Calculations with SevenNet-0, carried out in SevenNet, yielded the minimum optical phonon frequency, density and maximum zone-centre phonon frequency without LO shift of the 10 crystals of space group P-3m1 that contain silicon shown in the table.

| crystal | min. optical phonon at Γ (cm⁻¹) | density (g/cm³) | max. phonon at Γ, no LO shift (cm⁻¹) |
|---|---|---|---|
| CaAl2Si2 | 88 | 2.34 | 345 |
| YAl2Si2 | 111 | 3.27 | 341 |
| Co2NiSi6 | 59 | 4.89 | 383 |
| Co2PdSi6 | 52 | 5.20 | 410 |
| CdCu2SiO4 | -40 | 5.67 | 709 |
| Co2PtSi6 | 43 | 6.35 | 411 |
| HfTiIn2Si2 | 18 | 7.54 | 221 |
| Ni3RuSi2 | 83 | 7.92 | 367 |
| HfNbIn2Si2 | -39 | 8.12 | 211 |
| HfTaIn2Si2 | -51 | 9.39 | 211 |

- Crystals with a higher density tend to have a lower minimum optical phonon frequency.
- The tendency is not followed by Ni3RuSi2 and CdCu2SiO4. Although the density of Ni3RuSi2 is higher (7.92 g/cm³ against 5.67 g/cm³), its minimum optical phonon frequency is higher than that of CdCu2SiO4 (83 cm⁻¹ against -40 cm⁻¹).
- With 9.39 g/cm³, the density of HfTaIn2Si2 is the highest in the table. That of CaAl2Si2, 2.34 g/cm³, is the lowest.
- Averaged over the 3 crystals that contain indium, the density is 8.35 g/cm³, compared with 5.09 g/cm³ for the rest of the table.
- The density increases at every step of the series Co2NiSi6 4.89 g/cm³, Co2PdSi6 5.20 g/cm³, Co2PtSi6 6.35 g/cm³, in which a single element moves down its group.

By convention, imaginary phonon frequencies are given as negative numbers in the table. A structure with such frequencies is not stable in the form considered.